The band gaps below were calculated for 7 crystals that contain oxygen with PBE, using FLEUR MaX-R8.1. Unlike the other columns, the mean atomic mass is taken from the formula.

| crystal | structure | mean atomic mass (u) | band gap (eV) |
|---|---|---|---|
| In2O | Pn-3m | 81.88 | 0.0 |
| TaBiO4 | Cmmm | 75.65 | 1.9 |
| LuY2ScO6 | R3 | 49.37 | 4.5 |
| TiGaO3 | cubic perovskite | 33.12 | 0.0 |
| KYTi2O6 | P4/mmm | 31.97 | 1.6 |
| Ca2TiNbO6 | P4/mmm | 31.69 | 0.0 |
| VCrO4 | Cmcm | 27.82 | 0.7 |

In this table, mean atomic mass and band gap show no clear relation.